Minimum direct gaps of crystals of space group P-43m

For 6 crystals of space group P-43m we have calculated the minimum direct gaps with G0W0@PBEsol, using VASP, and the results are collected in the following table. All crystal structures were first relaxed with a different method, namely PBE, and then used in these calculations. Unlike the other columns, the mean atomic mass is not calculated but follows from the formula alone.

\begin{tabular}{lrr}
\hline
crystal & mean atomic mass (u) & minimum direct gap (eV) \\
\hline
Na3LiCl4 & 27.21 & 7.96 \\
Al4P3N & 26.86 & 1.47 \\
Li7AgO4 & 18.37 & 4.21 \\
Al3BAs4 & 48.93 & 1.63 \\
SnC7 & 25.35 & 2.39 \\
Ga3AlN4 & 36.52 & 3.37 \\
\hline
\end{tabular}

One looks in vain here for a clear link between the minimum direct gap and the mean atomic mass. Among the 3 crystals that contain aluminium, the mean minimum direct gap is 2.16 eV. The remaining crystals have a mean of 4.85 eV.